Table: distance to the site's neighbours, density of states near the Fermi level and maximum atomic spin moment of manganese-doped crystals that contain platinum

Here are distance to the site's neighbours, density of states near the Fermi level and maximum atomic spin moment for 6 manganese-doped crystals that contain platinum. None of these are measured. They were calculated with PBE in the unnamed code.

```
crystal	crystal structure	defect	mean distance to neighbours (Å)	DOS within 0.4 eV of the Fermi level (states/eV per atom)	max. spin moment of an atom (μB)
FePt3	P4/mmm	Mn-doped, cell of 32 atoms	2.74	0.9	3.6
PtRu2	Immm	Mn-doped, cell of 27 atoms	2.72	1.0	2.8
Al3Cu2PtIr2	Cmm2	Mn-doped, cell of 32 atoms	2.69	0.4	3.3
Ni3Pt2	C2/m	Mn-doped, cell of 30 atoms	2.65	1.4	3.4
Pt3IrSi4	Pm	Mn-doped, cell of 32 atoms	2.60	0.2	1.1
CoPtSi2	Pmc2_1	Mn-doped, cell of 32 atoms	2.54	0.3	1.0
```

The largest distance to the site's neighbours in the table belongs to Mn-doped FePt3. The smallest belongs to Mn-doped CoPtSi2. Compare maximum atomic spin moment and distance to the site's neighbours. In most cases, the crystal with the larger maximum atomic spin moment also has the larger distance to the site's neighbours. Mn-doped Ni3Pt2 and Mn-doped PtRu2 are one exception. The maximum atomic spin moment of Mn-doped Ni3Pt2 is larger (3.4 μB against 2.8 μB). But its distance to the site's neighbours is smaller (2.65 Å against 2.72 Å).